Table of formation energy, density of states near the Fermi level and Fermi velocity for crystals that contain indium

The following formation energy, density of states near the Fermi level and Fermi velocity of 6 crystals that contain indium were calculated with CP2K at the PBE level.

```
crystal  structure  formation energy (eV/atom)  DOS within 0.2 eV of the Fermi level (states/eV per atom)  mean Fermi velocity (×10⁵ m/s)
InCu          P3m1                        0.22                                                        0.4                            8.69
GaInSbN       Pmm2                        0.11                                                        0.3                            7.09
InCu2Au      F-43m                        0.00                                                        0.3                           12.44
InS      CsCl type                       -0.18                                                        0.3                           10.50
InAsN2       P-4m2                        0.56                                                        0.2                            6.33
In2CO         R-3m                        0.14                                                        0.2                            4.96
```

The formation energy tends to run against the Fermi velocity: a higher Fermi velocity usually comes with a lower formation energy. The tendency does not hold for InCu and GaInSbN. With a higher Fermi velocity (8.69 ×10⁵ m/s against 7.09 ×10⁵ m/s), InCu still has a higher formation energy (0.22 eV/atom against 0.11 eV/atom). InAsN2 has the highest formation energy in the table (0.56 eV/atom), and InS has the lowest formation energy (-0.18 eV/atom).